Computed minimum direct gaps of selected crystals that contain nitrogen

For 15 crystals that contain nitrogen, the minimum direct gaps were calculated with LDA using Quantum ESPRESSO, and the results are given below. All structures used here had first been relaxed with rev-vdW-DF2. The column for mean atomic mass follows from the formula of each crystal and does not depend on the calculations.

| crystal | minimum direct gap (eV) | mean atomic mass (u) |
|---|---|---|
| AlGa3B2N6 (Amm2) | 2.05 | 28.48 |
| B2AsN (P-6m2) | 0.53 | 27.64 |
| HgSbI2N (Amm2) | 1.37 | 118.03 |
| AlBN2 (Cmm2) | 2.44 | 16.45 |
| Al3B3PN5 (P3m1) | 0.29 | 17.87 |
| BN (P6_3/mmc) | 3.40 | 12.41 |
| InB7N8 (Cmm2) | 2.56 | 18.91 |
| AlBN2 (Pmmn) | 3.70 | 16.45 |
| InB2N3 (R-3c) | 2.09 | 29.74 |
| ScB2N3 (R-3c) | 1.08 | 18.10 |
| AlN (P6_3/mmc) | 2.58 | 20.49 |
| AlIn2B3N6 (P-6) | 1.99 | 31.09 |
| AlBN2 (Pmma) | 2.61 | 16.45 |
| AlB2N3 (R-3c) | 2.79 | 15.10 |
| AlB2N3 (Cm) | 3.42 | 15.10 |

Among these crystals, the minimum direct gap is largest for AlBN2 (Pmmn) (3.70 eV) and smallest for Al3B3PN5 (0.29 eV). As a tendency, the mean atomic mass decreases as the minimum direct gap increases, so crystals with a larger minimum direct gap mostly show a lower mean atomic mass. An exception is InB2N3, whose minimum direct gap of 2.09 eV is larger than that of Al3B3PN5 (0.29 eV), while its mean atomic mass, 29.74 u, is higher than that of Al3B3PN5, 17.87 u.